# Calculated density, mean nearest-neighbour distance and band gap of crystals that contain fluorine

Below, 10 crystals that contain fluorine are compared by their density, mean nearest-neighbour distance and band gap, each calculated with AM05 as implemented in ABINIT 10.8.3.

| crystal | structure | density (g/cm³) | mean nearest-neighbour distance (Å) | band gap (eV) |
|---|---|---|---|---|
| AlF3 | ReO3 type | 2.963 | 1.8053 | 7.7 |
| ScF3 | ReO3 type | 2.572 | 2.0188 | 6.2 |
| BaLiF3 | cubic perovskite | 5.254 | 2.1613 | 6.6 |
| BaNaF3 | cubic perovskite | 4.768 | 2.2902 | 6.1 |
| CdF2 | fluorite | 6.323 | 2.3410 | 3.0 |
| BaAgF3 | cubic perovskite | 5.438 | 2.4466 | 0.2 |
| AgF | rock salt | 7.062 | 2.4615 | 0.0 |
| RbHgF3 | cubic perovskite | 5.962 | 2.4752 | 0.5 |
| KBaF3 | cubic perovskite | 3.806 | 2.5284 | 4.5 |
| PbF2 | fluorite | 7.809 | 2.5679 | 4.4 |

At one end of the range sits AlF3, with a band gap of 7.7 eV. At the other end is AgF, with 0.0 eV. Looking down the table, the crystals with a higher density mostly show a smaller band gap. Not every crystal follows this pattern. Compare PbF2 and BaAgF3, whose density values are 7.809 g/cm³ and 5.438 g/cm³, respectively. Although the density of PbF2 is higher, its band gap (4.4 eV) is larger than that of BaAgF3 (0.2 eV).